### Data on crystals that contain tin: density, minimum direct gap and mean nearest-neighbour distance

Calculations with rSCAN in VASP gave the density, minimum direct gap and mean nearest-neighbour distance listed here for 9 crystals that contain tin.

\begin{tabular}{lrrr}
\hline
crystal & density (g/cm³) & minimum direct gap (eV) & mean nearest-neighbour distance (Å) \\
\hline
Sn3PbTe4 (Pm-3m) & 6.746 & 0.17 & 3.21 \\
Sn4Pb2Se3S3 (Pm) & 6.203 & 0.69 & 2.78 \\
ZrSnSe2S2 (P-4) & 3.811 & 1.45 & 2.46 \\
Si4Ge5Sn (I-4) & 4.351 & 1.49 & 2.43 \\
Si3Sn (Fmm2) & 3.409 & 0.46 & 2.42 \\
ZrSnO3 (P4mm) & 5.954 & 2.40 & 2.09 \\
CdSnO3 (R-3) & 7.102 & 1.86 & 2.09 \\
SnO2 (I4\_1/amd) & 6.166 & 2.72 & 2.05 \\
Hf2SnO6 (C2) & 4.585 & 4.26 & 1.93 \\
\hline
\end{tabular}

A larger mean nearest-neighbour distance is, as a rule, accompanied by a smaller minimum direct gap. ZrSnSe2S2 departs from this pattern relative to Si3Sn. Its mean nearest-neighbour distance is larger, 2.46 Å against 2.42 Å, while its minimum direct gap is larger, 1.45 eV against 0.46 eV.